For 17 films that contain iron, the density of states near the Fermi level, surface energy, work function and net spin moment per atom were calculated with PBEsol, using GPAW 26.7.0. The results are collected in the table that follows.

```
crystal         crystal structure    film  DOS within 0.2 eV of the Fermi level (states/eV per atom)  surface energy (J/m²)  work function (eV)  net moment per atom (μB)
FeCoNiPt(110)                Pmm2   6.3 Å                                                      0.971                   2.12                 5.2                       1.4
FeCo3(110)                   Pmmm   8.0 Å                                                      1.074                   2.53                 5.2                       1.9
FeCo2Ni3(100)                C2/m   6.0 Å                                                      1.158                   2.36                 5.1                       1.4
Fe3Co(010)                   Immm   5.9 Å                                                      0.874                   2.80                 5.0                       2.4
Fe2CoPt(001)                 Cmcm   8.1 Å                                                      0.767                   2.11                 4.9                       2.0
Fe2NiSi(110)                F-43m   5.9 Å                                                      0.817                   2.18                 4.9                       1.2
FeSiGe(010)                  Ima2  11.4 Å                                                      0.544                   1.92                 4.9                       0.3
FeNiB2(010)                  Amm2   7.1 Å                                                      0.589                   3.32                 4.8                       0.3
MnFeB2(100)                Pmn2_1   5.9 Å                                                      0.518                   3.48                 4.8                       0.8
Fe2Ni3(100)                  C2/m   3.6 Å                                                      1.174                   2.64                 4.8                       1.6
Fe3Ni2(100)                  C2/m   5.7 Å                                                      1.136                   2.52                 4.7                       1.9
FeGe(10-10)                P6/mmm   7.1 Å                                                      0.853                   1.63                 4.6                       0.8
FeCo(110)                    Cmme   9.1 Å                                                      1.039                   2.88                 4.5                       2.1
CaMnFeAs2(100)              I-4m2   3.8 Å                                                      0.709                   1.20                 4.4                       1.0
NbZn2Fe(110)               P4/mmm   7.7 Å                                                      0.658                   1.96                 4.3                       0.6
FeSn2(101)                 I4/mcm   6.1 Å                                                      0.808                   0.96                 4.2                       0.6
Fe4Ni(110)                   I4/m   8.8 Å                                                      1.149                   2.99                 4.2                       2.3
```

There is a general tendency for the density of states near the Fermi level to be higher where the net spin moment per atom is larger. The trend fails for Fe3Co(010) against FeCo2Ni3(100): Fe3Co(010) leads in net spin moment per atom (2.4 μB against 1.4 μB), but its density of states near the Fermi level is lower (0.874 states/eV per atom against 1.158 states/eV per atom). One more counterexample is found in Fe2CoPt(001) and FeCoNiPt(110). Even though Fe2CoPt(001) has the larger net spin moment per atom of the two (2.0 μB versus 1.4 μB), the density of states near the Fermi level of Fe2CoPt(001) is lower, at 0.767 states/eV per atom compared with 0.971 states/eV per atom.